Band gap and formation energy calculated for crystals that contain hydrogen

In this example, 12 crystals that contain hydrogen are compared. Their band gap and formation energy were calculated with PBEsol, using the unnamed plane-wave code.

| crystal | structure | band gap (eV) | formation energy (eV/atom) |
|---|---|---|---|
| ZnGe2H6 | I4/mmm | 0.000 | 0.4681 |
| Zn2PHO5 | P-1 | 3.354 | -1.8004 |
| CaH2 | fluorite | 0.000 | -0.5805 |
| NaH3SO5 | Cc | 5.583 | -1.4556 |
| Mg2NiH4 | Cmmm | 0.000 | -0.2164 |
| CsSrGa4H4 | P2/m | 0.000 | -0.2783 |
| CdPb2H6 | I4/mmm | 0.000 | 0.3914 |
| CaNiH3 | cubic perovskite | 0.000 | -0.5541 |
| SrCaH4 | Pmn2_1 | 2.711 | -0.5991 |
| NaH2N | I-4 | 1.996 | -0.3938 |
| Ba8Bi4H2O | I4/mmm | 0.467 | -1.1646 |
| Cd2NiH4 | Cmmm | 0.000 | 0.1044 |

The highest formation energy in the table is found for ZnGe2H6 (0.4681 eV/atom), and the lowest formation energy for Zn2PHO5 (-1.8004 eV/atom). In general, the band gap tends to be smaller where the formation energy is higher. This is a tendency, not a strict rule. Not all crystals follow the trend, as NaH2N and CaH2 show. The formation energy is higher for NaH2N (-0.3938 eV/atom versus -0.5805 eV/atom), but the band gap of NaH2N, 1.996 eV, is larger than that of CaH2, 0.000 eV. The table can be split into the 3 crystals that contain oxygen and the rest. The mean formation energy is -1.4735 eV/atom for the first group and -0.1843 eV/atom for the second.